**Table of ionisation energy, band gap and electron affinity for films with (100) faces that contain sulfur**

Below are ionisation energy, band gap and electron affinity of 9 films with (100) faces that contain sulfur. All values were calculated with LDA in VASP. Structures were relaxed beforehand with PBEsol.

<table>
<tr><th>crystal</th><th>crystal structure</th><th>film</th><th>ionisation energy (eV)</th><th>band gap (eV)</th><th>electron affinity (eV)</th></tr>
<tr><td>LaAgSO(100)</td><td>P4/nmm</td><td>8.1 Å</td><td>4.3</td><td>1.17</td><td>3.1</td></tr>
<tr><td>Pb5TeSe2S2(100)</td><td>I4mm</td><td>8.6 Å</td><td>4.7</td><td>0.69</td><td>4.0</td></tr>
<tr><td>Pb2SeS(100)</td><td>Pmn2_1</td><td>8.6 Å</td><td>4.8</td><td>0.95</td><td>3.8</td></tr>
<tr><td>GePbSeS(100)</td><td>Pmn2_1</td><td>8.0 Å</td><td>4.9</td><td>0.81</td><td>4.0</td></tr>
<tr><td>CuAgS(100)</td><td>Cmcm</td><td>7.8 Å</td><td>5.8</td><td>1.45</td><td>4.4</td></tr>
<tr><td>ZnCd2SeS2(100)</td><td>I-4m2</td><td>8.1 Å</td><td>5.9</td><td>1.43</td><td>4.5</td></tr>
<tr><td>Zn3SeS2(100)</td><td>Imm2</td><td>7.7 Å</td><td>6.1</td><td>2.18</td><td>3.9</td></tr>
<tr><td>LiGaS2(100)</td><td>Pna2_1</td><td>9.8 Å</td><td>6.2</td><td>2.37</td><td>3.9</td></tr>
<tr><td>AlPS4(100)</td><td>I-4</td><td>8.3 Å</td><td>6.6</td><td>1.89</td><td>4.7</td></tr>
</table>

Of all entries, LiGaS2(100) has the largest band gap, 2.37 eV, and Pb5TeSe2S2(100) the smallest band gap, 0.69 eV. Crystals with a higher ionisation energy mostly have a larger band gap, with some exceptions. GePbSeS(100) and LaAgSO(100) go against this: GePbSeS(100) has the higher ionisation energy (4.9 eV against 4.3 eV) but the smaller band gap (0.81 eV against 1.17 eV). Crystals that contain lead (3 of them) average 0.82 eV in band gap. The others average 1.75 eV.